**Table of films with (10-10) faces that contain chlorine with ionisation energy and minimum direct gap**

The table lists ionisation energy and minimum direct gap for 10 films with (10-10) faces that contain chlorine. We compute all values with HSE06@PBE in GPAW. The structures come from an earlier relaxation with PBEsol, a different method from the one used here.

| crystal | crystal structure | film | ionisation energy (eV) | minimum direct gap (eV) |
|---|---|---|---|---|
| Ba3Cl5F(10-10) | – | 14 Å, F at the surface | 7.8 | 6.23 |
| BaCl2(10-10) | – | 14 Å, Cl at the surface | 7.8 | 6.04 |
| CsRbCl2(10-10) | P-3m1 | 8.0 Å | 7.3 | 5.87 |
| Ba3BrCl5(10-10) | – | 14 Å, Br at the surface | 7.8 | 5.80 |
| Li2HCl(10-10) | R-3m | 5.8 Å | 6.3 | 4.94 |
| Ba3ICl5(10-10) | – | 14 Å, I at the surface | 7.1 | 4.64 |
| KTlCl2(10-10) | P-3m1 | 11.2 Å | 6.8 | 4.59 |
| Cs5RbCl6(10-10) | P-3m1 | 12.6 Å | 6.4 | 4.54 |
| Sr2MgH5Cl(10-10) | – | 9 Å, Cl at the surface | 4.7 | 3.32 |
| LiAgCl2(10-10) | R-3m | 6.5 Å | 7.0 | 2.73 |

We see a general tendency for a larger minimum direct gap to go with a higher ionisation energy. Compare Li2HCl(10-10) with LiAgCl2(10-10): the minimum direct gap of Li2HCl(10-10) is larger (4.94 eV against 2.73 eV), and still its ionisation energy is lower, at 6.3 eV against 7.0 eV.